Here we have 13 crystals of space group F-43m that contain germanium. For each one the table gives the elastic constant C11 and minimum optical phonon frequency. These are calculated values, from PET-OMat-S runs in UPET.

\begin{tabular}{lrr}
\hline
crystal & C11 (GPa) & min. optical phonon at Γ (cm⁻¹) \\
\hline
Ge7Sn8C & 74 & 28 \\
Mg2CuGe & 40 & 47 \\
Mg2AuGe & 42 & 56 \\
MnNiGeSn & 54 & 64 \\
Mg2AgGe & 28 & 66 \\
MnNiAgGe & 97 & 103 \\
MnNiPdGe & 122 & 106 \\
MnNiRhGe & 126 & 122 \\
ZnRhIrGe & 233 & 137 \\
MnFeAgGe & 79 & 139 \\
MnCoNiGe & 152 & 167 \\
TiMnRhGe & 339 & 207 \\
Fe2CoGe & 264 & 213 \\
\hline
\end{tabular}

In this set, Fe2CoGe has the highest minimum optical phonon frequency: 213 cm⁻¹. Ge7Sn8C lies at the other end, with 28 cm⁻¹. Now compare elastic constant C11 and minimum optical phonon frequency. Crystals with a higher elastic constant C11 mostly have a higher minimum optical phonon frequency as well. This is a tendency, not a strict rule. Here is a case that breaks the rule. Ge7Sn8C has an elastic constant C11 of 74 GPa, Mg2AgGe one of 28 GPa. So the elastic constant C11 is higher for Ge7Sn8C. Its minimum optical phonon frequency is 28 cm⁻¹, though, and that is lower than 66 cm⁻¹ for Mg2AgGe. A further case is MnNiPdGe versus MnFeAgGe. MnNiPdGe has the higher elastic constant C11, 122 GPa compared with 79 GPa. Even so, its minimum optical phonon frequency is lower. It comes to 106 cm⁻¹, while MnFeAgGe has 139 cm⁻¹. The mean minimum optical phonon frequency is 56 cm⁻¹ for the 3 crystals that contain magnesium. It is 129 cm⁻¹ for the others in the table. Now follow one group of the periodic table: Mg2CuGe 47 cm⁻¹, Mg2AgGe 66 cm⁻¹, Mg2AuGe 56 cm⁻¹. Only one element changes, moving down the group. The minimum optical phonon frequency does not rise or fall all the way.